This table holds calculated formation energy, lattice parameter a and density for 11 crystals of space group I4mm that contain oxygen. I ran the calculations in SIESTA 5.4.2 at the vdW-DF-cx level.

```
crystal    formation energy (eV/atom)  a (Å)  density (g/cm³)
InBiSO2                        −1.055   3.77              7.6
ZrNbPb2O6                      −2.514   5.81              8.3
WMoO5                          −1.983   5.26              4.9
KLaIrO4                        −2.083   3.91              7.5
InBiSeO2                       −1.048   3.82              8.1
WSnO5                          −1.720   5.35              4.8
KLuIrO4                        −1.940   3.86              8.7
HfWO5                          −2.699   5.31              5.5
TiWO5                          −2.479   5.17              4.2
WSiO5                          −2.254   4.96              4.6
LaY3I4O4                       −3.098   5.62              5.7
```

I find that a higher formation energy usually goes with a smaller lattice parameter a here. I note WSnO5 and WSiO5 as one departure from the rule. The formation energy of WSnO5 (−1.720 eV/atom) is higher than that of WSiO5 (−2.254 eV/atom), and still its lattice parameter a, 5.35 Å, is larger than 4.96 Å. Of the crystals listed, InBiSeO2 has the highest formation energy (−1.048 eV/atom) and LaY3I4O4 the lowest formation energy (−3.098 eV/atom).